The table below lists the density of states near the Fermi level, surface energy and work function of 14 films that contain yttrium, as calculated with PBE in Quantum ESPRESSO 7.5.

```
crystal       crystal structure    film  DOS within 0.2 eV of the Fermi level (states/eV per atom)  surface energy (J/m²)  work function (eV)
YS(001)               rock salt  13.8 Å                                                        0.4                  0.515                2.45
YO(001)               rock salt  12.1 Å                                                        0.4                  0.798                2.63
YNi2B2C(100)             I4/mmm   5.3 Å                                                        0.5                  2.144                4.06
YAlSi(110)                 Cmcm   7.5 Å                                                        0.6                  1.411                3.88
Y2AlSi2(100)               Immm  10.2 Å                                                        0.6                  1.404                3.57
YSi(100)                   Cmcm   4.3 Å                                                        0.7                  1.550                3.62
YNbSi4(010)                Amm2   5.5 Å                                                        0.8                  1.639                4.15
YHfCoNi(010)             Pmc2_1  15.4 Å                                                        0.8                  1.422                3.02
YTe(11-20)            NiAs type   6.4 Å                                                        0.8                  0.730                3.04
YVSi2(010)               Pmc2_1  10.8 Å                                                        0.9                  1.368                3.16
YRuBi(110)         half-Heusler  11.8 Å                                                        1.2                  0.864                3.54
YCd2(11-20)              P6/mmm   7.4 Å                                                        1.2                  0.998                3.90
BaYAs(100)               I4/mmm   4.5 Å                                                        1.8                  0.301                2.52
La3Y(0001)             P6_3/mmc  12.0 Å                                                        2.1                  0.770                3.21
```

Of the crystals in the table, YNi2B2C(100) had the highest surface energy, at 2.144 J/m², and BaYAs(100) the lowest, at 0.301 J/m². The surface energy and the work function generally rose together: a higher surface energy mostly went with a larger work function. Compared with YRuBi(110), YHfCoNi(010) had a higher surface energy, 1.422 J/m² against 0.864 J/m², and yet a smaller work function, 3.02 eV against 3.54 eV, contrary to the tendency. In the comparison of YO(001) with YTe(11-20), the tendency did not hold either. YO(001) reached the higher surface energy of the two (0.798 J/m² versus 0.730 J/m²), yet its work function (2.63 eV) was smaller than that of YTe(11-20) (3.04 eV). Averaged over the 5 crystals that contain silicon, the surface energy was 1.474 J/m², and over the remaining ones 0.949 J/m². Although their surface energy was almost identical, 1.411 J/m² for YAlSi(110) and 1.422 J/m² for YHfCoNi(010), the two differed clearly in work function, with 3.88 eV against 3.02 eV.